### Density and mean nearest-neighbour distance for a set of crystals of three elements

For this exercise I calculated the density and mean nearest-neighbour distance of 10 crystals of three elements with PBEsol+U, running VASP, and collected the results in the table below. Unlike the other columns, the mean atomic mass needs no calculation beyond the formula.

```
crystal,structure,density (g/cm³),mean nearest-neighbour distance (Å),mean atomic mass (u)
Hg2SeS,P3m1,7.803,2.579,128
LaWO4,Cmmm,7.501,2.025,64
BaSnO3,cubic perovskite,7.147,2.238,61
In6MoO12,R-3,6.919,2.024,51
WSeO2,P4/mmm,6.845,2.043,74
Cd2SeO,P-4m2,6.289,2.375,80
BaTiO3,cubic perovskite,6.038,2.167,47
ZnSiO3,Imm2,5.537,1.815,28
Cd2SeS,P3m1,5.255,2.568,84
Zn2SeS,P3m1,5.027,2.329,60
```

Of all entries, Hg2SeS has the largest mean nearest-neighbour distance, at 2.579 Å, and ZnSiO3 the smallest, at 1.815 Å. Crystals with a higher mean atomic mass mostly have a larger mean nearest-neighbour distance as well. There are exceptions, such as WSeO2 and Zn2SeS: WSeO2 has the higher mean atomic mass (74 u against 60 u), yet its mean nearest-neighbour distance is smaller (2.043 Å against 2.329 Å). Another pair that breaks the pattern is LaWO4 and BaTiO3. Of the two, LaWO4 has the higher mean atomic mass (64 u against 47 u), but its mean nearest-neighbour distance of 2.025 Å is smaller than the 2.167 Å found for BaTiO3.